The table below holds the change in volume per atom and distance to the site's neighbours for 10 point defects in crystals that contain selenium. All values are computed with r2SCAN+D3(BJ)-ATM in the unnamed code.

| crystal | crystal structure | defect | change in volume (%) | mean distance to neighbours (Å) |
|---|---|---|---|---|
| Hf2TeSe2S | P3m1 | Sb-doped, cell of 24 atoms | −0.585 | 2.931 |
| Bi2Se3 | R-3m | Sr-doped, cell of 35 atoms | −0.082 | 3.073 |
| Cd2Hg3Te3Se2 | Cm | Sb-doped, cell of 30 atoms | 0.853 | 2.732 |
| ZnCu2SiSe4 | I-4 | Au-doped, cell of 32 atoms | 0.789 | 2.544 |
| Zr3Se4S2 | R3 | As-doped, cell of 36 atoms | −0.604 | 2.647 |
| GaAgSe2 | I-42d | Cl-doped, cell of 32 atoms | 1.249 | 2.684 |
| SnSe2 | CdI2 type | Sc-doped, cell of 27 atoms | −2.347 | 2.718 |
| Zn5Te4Se | R3m | Hg-doped, cell of 40 atoms | 1.129 | 2.768 |
| MoSe2 | P6_3/mmc | V-doped, cell of 24 atoms | −0.785 | 2.480 |
| Zn3Cd3TeSe5 | P3m1 | Ga-doped, cell of 48 atoms | 0.733 | 2.569 |

I could not find a clear link between the change in volume per atom and the distance to the site's neighbours in these data. In this table Sr-doped Bi2Se3 reaches the largest distance to the site's neighbours, 3.073 Å, while V-doped MoSe2 has the smallest distance to the site's neighbours, 2.480 Å.